This memo covers 16 crystals of space group R-3m. For each one the table gives the basal-plane Drude plasma energy, c-axis product of resistivity and mean free path and Fermi velocity, calculated with PBE in VASP.

```
crystal,basal-plane Drude plasma energy (eV),c-axis product of resistivity and mean free path (×10⁻¹⁶ Ω m²),mean Fermi velocity (×10⁵ m/s)
NaTiS2,2.677,165.340,2.54
TiAl2Rh,4.517,8.724,2.91
ZrVC2,4.116,8.810,3.92
TiTaGe2,4.250,14.925,3.98
HfTiSi2,2.254,37.665,4.03
ZrTaGe2,4.098,14.642,4.42
RhMo,8.626,7.004,5.83
TaNbB2,4.197,19.780,5.92
TaNbP2,7.693,6.076,6.15
TiTaC2,6.036,9.256,6.62
NbAlC2,4.877,17.600,6.73
ZrTaC2,5.887,9.613,7.19
HfTaC2,6.137,9.592,7.38
Al2SbP,6.830,14.560,8.60
Hf2CN,6.880,10.925,8.93
Al3Ag,9.307,7.376,10.05
```

Crystals with a higher basal-plane Drude plasma energy tend to have a higher Fermi velocity as well, though not in every case. One exception is RhMo: its basal-plane Drude plasma energy is higher than that of ZrTaC2 (8.626 eV against 5.887 eV), yet its Fermi velocity is lower (5.83 ×10⁵ m/s against 7.19 ×10⁵ m/s). TiAl2Rh and ZrTaGe2 are a second exception: TiAl2Rh has the higher basal-plane Drude plasma energy (4.517 eV against 4.098 eV), yet its Fermi velocity of 2.91 ×10⁵ m/s is lower than the 4.42 ×10⁵ m/s of ZrTaGe2. The basal-plane Drude plasma energy ranges from 2.254 eV for HfTiSi2 to 9.307 eV for Al3Ag.